### Table of surface energy, minimum direct gap, ionisation energy and mean nearest-neighbour distance for films with (001) faces

The table below lists the surface energy, minimum direct gap, ionisation energy and mean nearest-neighbour distance of 11 films with (001) faces, all calculated with PBEsol in VASP.

| crystal | crystal structure | film | surface energy (J/m²) | minimum direct gap (eV) | ionisation energy (eV) | mean nearest-neighbour distance (Å) |
|---|---|---|---|---|---|---|
| NaCl(001) | rock salt | 11.2 Å | 0.17 | 5.03 | 6.712 | 2.7785 |
| CsCl(001) | rock salt | 3.4 Å | 0.11 | 4.52 | 5.683 | 3.4501 |
| CsBr(001) | rock salt | 3.6 Å | 0.10 | 4.21 | 5.536 | 3.6001 |
| LuNbO4(001) | P2/c | 5.2 Å | 0.96 | 3.98 | 7.337 | 1.9142 |
| MgSiO3(001) | C2/m | 5.5 Å | 1.31 | 2.86 | 6.455 | 1.6910 |
| ZrTiO4(001) | C2/m | 21.7 Å | 1.30 | 2.81 | 6.281 | 1.9306 |
| AgCl(001) | rock salt | 13.6 Å | 0.20 | 2.30 | 5.310 | 2.6983 |
| Sb2O3(001) | Pccn | 10.8 Å | 0.80 | 2.03 | 5.327 | 2.0135 |
| SnO2(001) | Fd-3m | 11.2 Å | 0.95 | 1.14 | 6.385 | 2.0833 |
| RuSe2(001) | Pa-3 | 8.9 Å | 1.19 | 0.61 | 4.968 | 2.3882 |
| LiScTe4(001) | P2_1/c | 13.9 Å | 0.33 | 0.54 | 4.918 | 2.8017 |

There is a rough trend. A higher ionisation energy usually comes with a larger minimum direct gap. MgSiO3(001) and CsCl(001) go against this. MgSiO3(001) has the higher ionisation energy of the two (6.455 eV against 5.683 eV), yet its minimum direct gap is smaller: 2.86 eV against 4.52 eV. SnO2(001) and CsBr(001) are another exception: SnO2(001) has the higher ionisation energy (6.385 eV against 5.536 eV), yet its minimum direct gap is smaller (1.14 eV against 4.21 eV). The ionisation energy runs from 4.918 eV for LiScTe4(001) up to 7.337 eV for LuNbO4(001).